Calculated band gap and electron affinity for films with (110) faces

VASP was used to calculate band gap and electron affinity at the PBE level for 15 films with (110) faces, and the table reports the values obtained.

\begin{tabular}{lrrrr}
\hline
crystal & crystal structure & film & band gap (eV) & electron affinity (eV) \\
\hline
Hg3TeSe2(110) & – & 7 Å, Se at the surface & 0.480 & 4.889 \\
V2Mn2O7(110) & C2/m & 10.2 Å & 0.799 & 4.811 \\
TlAs(110) & – & 9 Å, As at the surface & 0.268 & 4.409 \\
HgTe(110) & – & 7 Å, Te at the surface & 0.694 & 4.254 \\
GaAs(110) & zinc blende & 18.4 Å & 0.657 & 4.221 \\
InCuSe2(110) & I-42d & 4.1 Å & 1.177 & 4.088 \\
PbTe(110) & rock salt & 18.6 Å & 0.809 & 3.968 \\
CdS(110) & zinc blende & 4.1 Å & 2.099 & 3.912 \\
Si(110) & diamond & 17.4 Å, H-capped & 0.866 & 3.794 \\
AlSb(110) & zinc blende & 4.4 Å & 1.429 & 3.704 \\
Ga2InP3(110) & Cmc2\_1 & 3.9 Å & 2.123 & 3.520 \\
SiGe(110) & zinc blende & 9.9 Å, H-capped & 1.123 & 3.432 \\
MgO(110) & rock salt & 16.5 Å & 2.099 & 2.557 \\
BaSe(110) & rock salt & 4.7 Å & 2.469 & 1.810 \\
LiH(110) & rock salt & 7.0 Å & 2.946 & 1.237 \\
\hline
\end{tabular}

The largest value of electron affinity is found for Hg3TeSe2(110), the smallest for LiH(110). The two values are 4.889 eV and 1.237 eV. Crystals with a larger band gap mostly have a smaller electron affinity. The tendency does not hold for CdS(110) compared with SiGe(110). Although the band gap of CdS(110) is larger (2.099 eV against 1.123 eV), its electron affinity, 3.912 eV, is larger than the 3.432 eV of SiGe(110). Averaged over the 3 crystals that contain tellurium, the electron affinity is 4.370 eV. Averaged over the rest, it is 3.458 eV.